For 8 point defects in crystals that contain nitrogen we tabulate the gap between filled and empty levels and maximum atomic spin moment. These are computed results, obtained with r2SCAN using GPAW 26.7.0.

```
crystal     crystal structure                      defect  gap between filled and empty levels (eV)  max. spin moment of an atom (μB)
Ge3Sn3N8                   C2  Al-doped, cell of 28 atoms                                       0.0                              0.12
BaSi6N8                  Imm2                     12.5% C                                       0.6                              0.21
SiGe2Sn3N8                 Pm                     6.25% C                                       1.2                              0.27
Mg3BN3               P6_3/mmc  Ge-doped, cell of 42 atoms                                       0.0                              0.17
AlN               zinc blende  Cd-doped, cell of 54 atoms                                       0.0                              0.07
SiGe5N8                    Pm                      20% In                                       0.0                              0.14
Si3N4                  P6_3/m  Sb-doped, cell of 28 atoms                                       0.2                              0.20
Si3Ge3N8                   Pm  Sb-doped, cell of 28 atoms                                       0.4                              0.19
```

If we separate out the 5 crystals that contain silicon, their mean gap between filled and empty levels comes to 0.5 eV, compared with 0.0 eV for the rest. As a general trend, a crystal with a larger maximum atomic spin moment tends to have a larger gap between filled and empty levels too. The trend does not hold for Sb-doped Si3N4 and Sb-doped Si3Ge3N8. Although the maximum atomic spin moment of Sb-doped Si3N4 is larger (0.20 μB against 0.19 μB), its gap between filled and empty levels of 0.2 eV is smaller than the 0.4 eV of Sb-doped Si3Ge3N8.